**Fermi velocity and bulk modulus results for crystals of space group P4/mmm**

For 9 crystals of space group P4/mmm, the Fermi velocity and bulk modulus were calculated at the LDA level in SIESTA. The results are tabulated below.

```
crystal  mean Fermi velocity (×10⁵ m/s)  bulk modulus (GPa)
ZrTiN2                            7.706                 288
Al2NiRu                           5.388                 209
Al2NiCu                           9.540                 174
TaNbSi2                           5.536                 172
GaAlAs2                           6.883                  86
YAlAs2                            6.038                  81
AlInAs2                           6.729                  81
GaInSb2                           9.132                  64
CaCuSe2                           5.872                  60
```

Sorting the entries by bulk modulus did not bring any order into the Fermi velocity. Similar bulk modulus did not mean similar Fermi velocity here: Al2NiCu and TaNbSi2 had 174 GPa and 172 GPa, but 9.540 ×10⁵ m/s and 5.536 ×10⁵ m/s. The upper end of the Fermi velocity range was 9.540 ×10⁵ m/s, for Al2NiCu. The lower end was 5.388 ×10⁵ m/s, for Al2NiRu.